For this report I calculated the ionisation energy, electron affinity and band gap of 6 films with (010) faces, using r2SCAN in VASP, and the results are gathered in the table below. The geometries come from an earlier relaxation with PBEsol.

| crystal | crystal structure | film | ionisation energy (eV) | electron affinity (eV) | band gap (eV) |
|---|---|---|---|---|---|
| SiO2(010) | Pna2_1 | 10.6 Å | 8.351 | 4.01 | 4.338 |
| Sc2GaN3(010) | Immm | 4.5 Å | 4.057 | 2.29 | 1.765 |
| V2O5(010) | Pmmn | 17.3 Å | 6.917 | 5.62 | 1.302 |
| Bi4Te3S3(010) | Cm | 8.4 Å | 5.027 | 3.91 | 1.119 |
| Ge5Te4S(010) | Cm | 8.2 Å | 4.779 | 4.00 | 0.777 |
| K2PdO2(010) | Immm | 7.9 Å | 2.188 | 1.89 | 0.298 |

Of the crystals in the table, SiO2(010) has the highest ionisation energy (8.351 eV) and K2PdO2(010) has the lowest ionisation energy (2.188 eV). On the whole, crystals with a larger electron affinity also have a higher ionisation energy, although the pattern is not perfect. V2O5(010) goes against this. Its electron affinity is larger than that of SiO2(010) (5.62 eV against 4.01 eV), yet its ionisation energy is lower (6.917 eV against 8.351 eV).